# Films with (111) faces: work function, density of states near the Fermi level and net spin moment per atom

Below are the work function, density of states near the Fermi level and net spin moment per atom of 10 films with (111) faces. All values were calculated with PBEsol in VASP 6.6.1. All structures used here had first been relaxed with PBE.

| crystal | crystal structure | film | work function (eV) | DOS within 0.2 eV of the Fermi level (states/eV per atom) | net moment per atom (μB) |
|---|---|---|---|---|---|
| Co2WSi3(111) | – | 12 Å, W at the surface | 4.35 | 0.51 | 0.06 |
| MnPt3(111) | Cu3Au type | 11.3 Å | 5.30 | 0.93 | 1.13 |
| Co(111) | fcc | 12.2 Å | 5.12 | 1.00 | 1.68 |
| Fe(111) | bcc | 9.8 Å | 4.00 | 1.16 | 2.42 |
| Fe3Pd(111) | Cu3Au type | 8.6 Å | 4.77 | 1.23 | 2.20 |
| Fe3Pt(111) | Cu3Au type | 4.3 Å | 4.86 | 1.27 | 2.34 |
| Ta9Fe2(111) | – | 10 Å, Fe at the surface | 4.30 | 1.45 | 0.25 |
| Ni6PtGe(111) | – | 8 Å, Ge at the surface | 5.01 | 1.58 | 0.35 |
| Ti3Ag(111) | Cu3Au type | 9.5 Å | 4.25 | 1.70 | 0.15 |
| Ni3Pt(111) | – | 8 Å, Pt at the surface | 5.31 | 1.75 | 0.64 |

Among these crystals, the work function is largest for Ni3Pt(111) (5.31 eV) and smallest for Fe(111) (4.00 eV). No clear connection between the work function and the net spin moment per atom can be seen in this table.